### Band gap, volume per atom and density of crystals that contain arsenic

The table holds 10 crystals that contain arsenic with their band gap, volume per atom and density, all calculated with RPBE+D3 using VASP.

```json
[
  {"crystal": "AlAs", "structure": "zinc blende", "band gap (eV)": 1.552, "volume per atom (Å³)": 23.16, "density (g/cm³)": 3.653},
  {"crystal": "Ga3AlAs4", "structure": "Amm2", "band gap (eV)": 0.662, "volume per atom (Å³)": 23.35, "density (g/cm³)": 4.764},
  {"crystal": "AlInAs2", "structure": "P-4m2", "band gap (eV)": 0.688, "volume per atom (Å³)": 25.96, "density (g/cm³)": 4.664},
  {"crystal": "Ga2SbAs", "structure": "P-4m2", "band gap (eV)": 0.000, "volume per atom (Å³)": 26.46, "density (g/cm³)": 5.273},
  {"crystal": "InAs", "structure": "zinc blende", "band gap (eV)": 0.000, "volume per atom (Å³)": 29.33, "density (g/cm³)": 5.370},
  {"crystal": "In4SbAs3", "structure": "P3m1", "band gap (eV)": 0.000, "volume per atom (Å³)": 30.95, "density (g/cm³)": 5.403},
  {"crystal": "In4SbAs3", "structure": "P-43m", "band gap (eV)": 0.000, "volume per atom (Å³)": 30.96, "density (g/cm³)": 5.402},
  {"crystal": "In6Sb3As2P", "structure": "P31m", "band gap (eV)": 0.000, "volume per atom (Å³)": 32.08, "density (g/cm³)": 5.327},
  {"crystal": "In2SbAs", "structure": "P3m1", "band gap (eV)": 0.000, "volume per atom (Å³)": 32.65, "density (g/cm³)": 5.420},
  {"crystal": "In4Sb3As", "structure": "P-43m", "band gap (eV)": 0.000, "volume per atom (Å³)": 34.30, "density (g/cm³)": 5.444}
]
```

The volume per atom of In4Sb3As, 34.30 Å³, is the largest volume per atom here, while that of AlAs, 23.16 Å³, is the smallest volume per atom. The volume per atom and the density tend to rise together in this table, although a few rows break the pattern.

In6Sb3As2P and In4SbAs3 (P3m1) do not fit the trend: volume per atom 32.08 Å³ against 30.95 Å³, yet density 5.327 g/cm³ against 5.403 g/cm³, so the density of In6Sb3As2P is lower. Reminder for myself: mean atomic mass (u) divided by volume per atom (Å³), times 1.6605, is the density in g/cm³. For AlAs and Ga3AlAs4 the volume per atom is almost the same (23.16 Å³, 23.35 Å³). The density is not: 3.653 g/cm³ for AlAs, 4.764 g/cm³ for Ga3AlAs4. I split the table: the 3 crystals that contain aluminium average 24.16 Å³ in volume per atom, the remaining ones 30.96 Å³.